Each row holds one of 17 crystals that contain cadmium. The columns give the density and band gap, calculated with r2SCAN+D3(BJ) in GPAW 26.7.0.

| crystal | structure | density (g/cm³) | band gap (eV) |
|---|---|---|---|
| CdAg | CsCl type | 10.021 | 0.0 |
| LiCd2Ge | F-43m | 6.690 | 0.0 |
| CdAu2SiTe4 | I-42m | 7.158 | 0.0 |
| CdHgTeS | P3m1 | 6.584 | 0.0 |
| Cd2BiCl | R3m | 5.790 | 0.0 |
| ZnCd2Te2S | P3m1 | 5.507 | 0.3 |
| HgCdTe2 | P-4m2 | 6.815 | 0.4 |
| ZnCd2Se3 | P3m1 | 5.569 | 1.1 |
| ZnCdSe2 | R3m | 5.541 | 1.2 |
| AlCd2AgSe4 | I-42m | 5.340 | 1.3 |
| Be2Cd2TeSe3 | Pmm2 | 5.364 | 1.4 |
| ZnCdTe2 | P-4m2 | 5.810 | 1.4 |
| CdZnS2 | P-4m2 | 4.591 | 2.0 |
| LiAlCd2Se4 | I-42m | 4.676 | 2.2 |
| CdI2 | R-3m | 5.578 | 2.5 |
| CdI2 | P4_2/nmc | 4.928 | 2.6 |
| ZnCdB4H16 | Cmm2 | 2.125 | 4.4 |

CdAg has the highest density, with 10.021 g/cm³. ZnCdB4H16 has the lowest, with 2.125 g/cm³. Crystals with a larger band gap mostly have a lower density. This is a tendency, and exceptions occur. ZnCdTe2 and ZnCd2Te2S form an exception. The band gap of ZnCdTe2 is 1.4 eV, against 0.3 eV for ZnCd2Te2S. The density of ZnCdTe2 is 5.810 g/cm³, which is higher than the 5.507 g/cm³ of ZnCd2Te2S. Among the crystals, 6 contain zinc. Their mean density is 4.857 g/cm³, against 6.268 g/cm³ for the rest.